Crystals of space group Cm that contain germanium: calculated density and mean nearest-neighbour distance

Consider the 19 crystals of space group Cm that contain germanium in the table below, whose density and mean nearest-neighbour distance have been obtained from LDA calculations run in CP2K. Unlike the other columns, the mean atomic mass needs no calculation of this kind, since it follows from the formula.

| crystal | mean atomic mass (u) | density (g/cm³) | mean nearest-neighbour distance (Å) |
|---|---|---|---|
| GeSnTe2 | 111.63 | 6.5 | 2.877 |
| Ge2SnTe3 | 107.80 | 6.5 | 2.848 |
| Ge2SnSe3 | 83.48 | 6.0 | 2.654 |
| Ge5Te2Se2S | 80.84 | 5.9 | 2.629 |
| Ge2SnS3 | 60.02 | 4.8 | 2.528 |
| Si3Ge6Sn2Pb | 80.39 | 5.6 | 2.450 |
| Ge5Sn | 80.31 | 5.7 | 2.449 |
| Si4Ge7Sn | 61.62 | 4.7 | 2.386 |
| Si6GeSn | 44.98 | 3.5 | 2.361 |
| Si7Ge | 33.65 | 2.8 | 2.333 |
| Si11Ge | 31.80 | 2.7 | 2.331 |
| Si7Ge4C | 41.59 | 3.8 | 2.208 |
| Al8SiGe2C3 | 30.37 | 3.3 | 2.126 |
| Si5Ge4PbC2 | 55.18 | 5.1 | 2.113 |
| Ti5GeSnC5 | 40.89 | 6.0 | 2.072 |
| Ge2SbPO | 62.80 | 5.0 | 2.067 |
| Zn7GeO8 | 41.14 | 6.7 | 1.968 |
| Si5GeC4 | 26.11 | 3.6 | 1.828 |
| Ge5C7 | 37.27 | 5.8 | 1.752 |

Broadly speaking, the crystals with a higher mean atomic mass are also those with a larger mean nearest-neighbour distance, though the link is a tendency rather than a rule. One exception is Ge2SbPO compared with Si7Ge. Its mean atomic mass of 62.80 u exceeds the 33.65 u of Si7Ge, while its mean nearest-neighbour distance of 2.067 Å is smaller than the 2.333 Å of Si7Ge. Of all the crystals in the table, GeSnTe2 has the largest mean nearest-neighbour distance, 2.877 Å, and Ge5C7 the smallest, 1.752 Å.